Calculated density, volume per atom and formation energy for crystals that contain nitrogen

The table lists the density, volume per atom and formation energy of 10 crystals that contain nitrogen, calculated with PET-MAD-S 1.6 in UPET. The mean atomic mass column reflects the formula of each crystal, not a computed value.

\begin{tabular}{lrrrrr}
\hline
crystal & structure & density (g/cm³) & volume per atom (Å³) & mean atomic mass (u) & formation energy (eV/atom) \\
\hline
Hf4AlN3 & P6\_3/mmc & 11.946 & 13.60 & 97.87 & -1.54 \\
Hf2CN & Pmmn & 13.145 & 12.10 & 95.75 & -1.60 \\
Zn2InN & Cmcm & 6.715 & 16.05 & 64.90 & 0.08 \\
Zr2CN & Pnma & 6.892 & 12.56 & 52.12 & -1.42 \\
Zr2TiNbN4 & P-6m2 & 7.116 & 11.06 & 47.41 & -1.77 \\
Mg2SbN3 & Cmc2\_1 & 4.319 & 13.61 & 35.40 & -0.55 \\
ScAl4Ga3N8 & Pm & 4.373 & 11.25 & 29.63 & -1.28 \\
MgZn3Si4N8 & P1 & 4.455 & 10.36 & 27.80 & -1.10 \\
Si5GeN8 & Cc & 3.601 & 10.71 & 23.22 & -1.12 \\
Li4NCl & R-3m & 1.700 & 12.57 & 12.87 & -1.03 \\
\hline
\end{tabular}

The formation energy ranges from −1.77 eV/atom for Zr2TiNbN4 up to 0.08 eV/atom for Zn2InN. Crystals with a higher density mostly have a lower formation energy. The trend fails for Zn2InN against Si5GeN8: Zn2InN leads in density (6.715 g/cm³ against 3.601 g/cm³), but its formation energy is higher (0.08 eV/atom against −1.12 eV/atom).